A survey of films that contain zinc by calculated mean nearest-neighbour distance, electron affinity, surface energy and ionisation energy

In what follows, 10 films that contain zinc are compared by their mean nearest-neighbour distance, electron affinity, surface energy and ionisation energy, all calculated with r2SCAN+D3(BJ) in the unnamed code.

| crystal | crystal structure | film | mean nearest-neighbour distance (Å) | electron affinity (eV) | surface energy (J/m²) | ionisation energy (eV) |
|---|---|---|---|---|---|---|
| ZnO(110) | P4_2/mnm | 13.7 Å | 1.91 | 4.642 | 1.3 | 6.075 |
| Zn4CdTe4Se(100) | Imm2 | 6.4 Å | 2.54 | 3.517 | 0.5 | 5.526 |
| ZnCN2(110) | I-42d | 15.5 Å | 1.40 | 2.863 | 0.5 | 6.279 |
| ZnSiN2(11-20) | P3m1 | 7.7 Å | 1.76 | 3.838 | 1.5 | 5.271 |
| Zn2GeSnAs4(100) | I-4 | 8.6 Å | 2.44 | 4.808 | 1.1 | 5.101 |
| ZnP2(100) | Pna2_1 | 4.6 Å | 2.21 | 3.391 | 0.8 | 5.195 |
| MgZn2N2(11-20) | P-3m1 | 5.0 Å | 2.04 | 4.830 | 2.2 | 4.933 |
| ZnCd2Se2S(100) | I-4m2 | 10.5 Å | 2.47 | 4.081 | 0.5 | 5.920 |
| MgZnO2(010) | C2/m | 4.5 Å | 2.03 | 3.922 | 2.5 | 4.539 |
| Zn2BeTeSe2(11-20) | P3m1 | 8.0 Å | 2.32 | 3.244 | 0.6 | 5.849 |

In general, a higher surface energy goes with a lower ionisation energy, though not in every case. One exception is ZnO(110): its surface energy is higher than that of Zn4CdTe4Se(100) (1.3 J/m² against 0.5 J/m²), yet its ionisation energy, 6.075 eV, is higher than that of Zn4CdTe4Se(100), 5.526 eV. For the 3 crystals that contain selenium, the surface energy averages 0.5 J/m², whereas the other crystals average 1.4 J/m².